**Mean nearest-neighbour distances computed for crystals that contain aluminium**

For 10 crystals that contain aluminium, the mean nearest-neighbour distances given below were obtained from rigid-ion Morse calculations performed with LAMMPS. The values of the mean atomic mass derive from the formula of each crystal, not from the calculations.

| crystal | structure | mean atomic mass (u) | mean nearest-neighbour distance (Å) |
|---|---|---|---|
| NdAlO3 | cubic perovskite | 43.84 | 2.0566 |
| GdAlO3 | cubic perovskite | 46.45 | 2.0461 |
| LiZr2AlO6 | Pmm2 | 31.24 | 1.9857 |
| LiAlCo2O4 | C2/m | 26.97 | 1.9689 |
| Al2O3 | P-4m2 | 20.39 | 1.9295 |
| Sr2Ca2Al6O13 | Fmm2 | 27.19 | 1.8649 |
| Al2O3 | Cmcm | 20.39 | 1.8308 |
| Al2O3 | Pna2_1 | 20.39 | 1.7647 |
| MgAl2O4 | I4/mmm | 20.32 | 1.7062 |
| Al2SiO5 | Pnma | 20.26 | 1.6602 |

The data suggest that the mean nearest-neighbour distance is generally larger in crystals whose mean atomic mass is higher. An exception is GdAlO3: its mean atomic mass (46.45 u) is higher than that of NdAlO3 (43.84 u), yet its mean nearest-neighbour distance (2.0461 Å) is smaller than that of NdAlO3 (2.0566 Å). Among the crystals considered, NdAlO3 has the largest mean nearest-neighbour distance (2.0566 Å) and Al2SiO5 the smallest (1.6602 Å).